This table gives computed effective electron mass and band gap for 11 crystals that contain selenium. The calculations used PBE as implemented in VASP.

```
crystal                electron mass (mₑ)  band gap (eV)
RbNaSe (half-Heusler)               0.282           1.79
CsScTeSe (Fmmm)                     0.886           1.73
Zr2SeO3 (Pmm2)                      0.553           1.38
Mg3B2Se6 (Pnnm)                     0.634           1.31
Zn5CdSe2S4 (P3m1)                   0.132           1.28
Zn5Cd3Se3S5 (Cm)                    0.120           1.09
Pb7SeS6 (R3m)                       0.518           0.98
Zn5Te2SeS2 (Imm2)                   0.102           0.96
MgCd3Se4 (Amm2)                     0.091           0.89
GaTlTeSe (P4/mbm)                   0.403           0.62
Mg2Hg2SeS3 (P3m1)                   0.091           0.53
```

We separate the 3 crystals that contain cadmium from the rest. Their mean effective electron mass is 0.114 mₑ, against 0.434 mₑ for the others. Crystals with a larger effective electron mass tend to have a larger band gap. The trend is not strict. Mg3B2Se6 and RbNaSe run against this trend. Mg3B2Se6 has the larger effective electron mass (0.634 mₑ against 0.282 mₑ). Yet its band gap is smaller (1.31 eV against 1.79 eV). Whether every crystal here can be made is not settled by such calculations. Some of them are known only on paper.